## Density of states near the Fermi level, distance to the site's neighbours and change in volume per atom of point defects in crystals that contain germanium

Below, the density of states near the Fermi level, distance to the site's neighbours and change in volume per atom of 14 point defects in crystals that contain germanium are shown. These values were obtained from r2SCAN calculations in VASP.

```
crystal,crystal structure,defect,DOS within 0.4 eV of the Fermi level (states/eV per atom),mean distance to neighbours (Å),change in volume (%)
LiPd2Ge,Heusler,25% Al,0.4,2.602,-0.526
W4Si5Ge3,Amm2,"Bi-doped, cell of 36 atoms",0.2,2.769,2.907
Si2GeC,P-4m2,12.5% Al,0.1,2.086,0.568
ZnGeH6,R-3,"Sb-doped, cell of 32 atoms",0.1,1.874,9.704
Si4Ge3C,R3m,"P-doped, cell of 32 atoms",0.1,1.848,-0.194
WGe,P2_13,25% P,0.5,2.829,-1.992
Hf3Ge2,P4/mbm,16.7% Zr,0.6,2.802,0.708
Ta2NbGe6,C222,"Al-doped, cell of 36 atoms",0.3,2.788,-0.068
Ti2GeC,P6_3/mmc,25% Si,0.5,2.647,5.139
Si7Ge,R-3m,"B-doped, cell of 32 atoms",0.4,2.205,-2.221
Ti4Si3Ge,Fmmm,16.7% Al,0.6,2.775,0.741
Ge3C,C2/m,16.7% Sb,0.1,2.231,8.407
Pt4Si3Ge,P2_1/m,12.5% Ag,0.3,2.763,1.641
Ca2Pd3Ge,R-3m,25% Zr,0.5,3.162,-2.648
```

When the crystals are compared, a larger distance to the site's neighbours is usually matched by a higher density of states near the Fermi level. One exception is Al-doped Ta2NbGe6 compared with Ti2GeC with 25% Si: Al-doped Ta2NbGe6 has the larger distance to the site's neighbours of the two (2.788 Å against 2.647 Å), yet its density of states near the Fermi level is lower (0.3 states/eV per atom against 0.5 states/eV per atom).

Of all entries, the distance to the site's neighbours of Ca2Pd3Ge with 25% Zr is largest (3.162 Å). That of P-doped Si4Ge3C is smallest (1.848 Å). The crystals that contain carbon number 4. A mean distance to the site's neighbours of 2.203 Å is found for them, against 2.657 Å for the rest.